This table collects PBE+U results for the band gap on the k-point mesh and formation energy of 7 crystals of space group P-1. I performed the calculations with VASP. A gap below 0.1 eV counts as zero. I list the mean atomic mass for reference. It follows from the chemical formula rather than from the calculations. Calculations of this type leave open whether each crystal can be made. Several of them are known only on paper.

| crystal | gap on the k-point mesh (eV) | mean atomic mass (u) | formation energy (eV/atom) |
|---|---|---|---|
| Fe6NiO8 | 1.40 | 35 | -1.47 |
| Li2Mn2CrO7 | 1.41 | 24 | -2.08 |
| CsRb2MnF6 | 1.72 | 47 | -2.96 |
| NaLi3Fe4O8 | 2.49 | 25 | -1.91 |
| RbFeB3O6 | 3.57 | 25 | -2.58 |
| Gd3NCl6 | 3.75 | 70 | -2.58 |
| KZr2NiF11 | 5.82 | 33 | -3.64 |

KZr2NiF11 shows the largest band gap on the k-point mesh in the table, 5.82 eV, while Fe6NiO8 shows the smallest, 1.40 eV. As a rule, though not without exceptions, the crystals with a larger band gap on the k-point mesh are those whose formation energy is lower. An exception is found for RbFeB3O6 and CsRb2MnF6: the band gap on the k-point mesh of RbFeB3O6 is larger (3.57 eV against 1.72 eV), yet its formation energy is higher (-2.58 eV/atom against -2.96 eV/atom). Among the crystals, 4 contain oxygen. Their mean band gap on the k-point mesh is 2.22 eV, compared with 3.76 eV for the others.